Elastic constant C11, lattice parameter a and shear modulus of crystals with the cubic perovskite structure

The elastic constant C11, lattice parameter a and shear modulus listed here for 12 crystals with the cubic perovskite structure are calculated values. We obtained them with SevenNet-l3i5 in SevenNet 0.13.0.

```
crystal  C11 (GPa)  a (Å)  shear modulus (GPa)
KPbF3         91.8  4.842                16.23
BaPbO3       198.4  4.357                60.23
HfPbO3       314.2  4.156                82.20
NbPbO3       302.4  4.116                61.86
KMgF3        123.5  4.052                42.95
BaTiO3       272.5  4.035                98.52
CaTaO3       394.3  4.024                52.47
NaMgF3       135.3  3.953                41.29
TiBiO3       256.4  3.949                52.92
LiMgF3       137.9  3.909                38.58
GaCoO3       228.8  3.691                32.46
CaFeH3       163.7  3.523                36.14
```

The highest shear modulus here is that of BaTiO3, 98.52 GPa, and the lowest is that of KPbF3, 16.23 GPa. Across the table, a higher shear modulus tends to go with a higher elastic constant C11. Compare KMgF3 with GaCoO3. Although KMgF3 has the higher shear modulus (42.95 GPa, against 32.46 GPa), its elastic constant C11 of 123.5 GPa is lower than the 228.8 GPa of GaCoO3. Moving one element down a group of the periodic table while keeping the rest fixed gives LiMgF3 38.58 GPa, NaMgF3 41.29 GPa, KMgF3 42.95 GPa. The shear modulus grows at every step.